This table holds 9 crystals that contain titanium. For each one it gives the minimum direct gap, mean nearest-neighbour distance and density, as calculated with MS2 in VASP 6.6.1.

\begin{tabular}{lrrrr}
\hline
crystal & structure & minimum direct gap (eV) & mean nearest-neighbour distance (Å) & density (g/cm³) \\
\hline
Mg4HfTiO8 & P222\_1 & 4.0 & 1.98 & 4.8 \\
Sr2TiSnO6 & P4/mmm & 3.4 & 2.14 & 5.7 \\
HfTiSi2O8 & I-4m2 & 3.1 & 1.69 & 5.6 \\
TiSiO4 & P2/c & 3.1 & 1.81 & 3.9 \\
CaTiO3 & Amm2 & 2.9 & 2.02 & 3.9 \\
SrTiO3 & cubic perovskite & 2.6 & 2.12 & 5.1 \\
Ba2TiSnO6 & P4/mmm & 2.4 & 2.17 & 6.7 \\
TiGeO3 & Amm2 & 2.4 & 1.85 & 4.7 \\
BaTiO3 & P4mm & 2.3 & 2.15 & 6.0 \\
\hline
\end{tabular}

Crystals with a larger mean nearest-neighbour distance mostly have a higher density as well. There are exceptions. Compare CaTiO3 and HfTiSi2O8: mean nearest-neighbour distance 2.02 Å and 1.69 Å, density 3.9 g/cm³ and 5.6 g/cm³. Here the crystal with the larger mean nearest-neighbour distance has the lower density, against the trend. The mean nearest-neighbour distance ranges from 1.69 Å for HfTiSi2O8 to 2.17 Å for Ba2TiSnO6.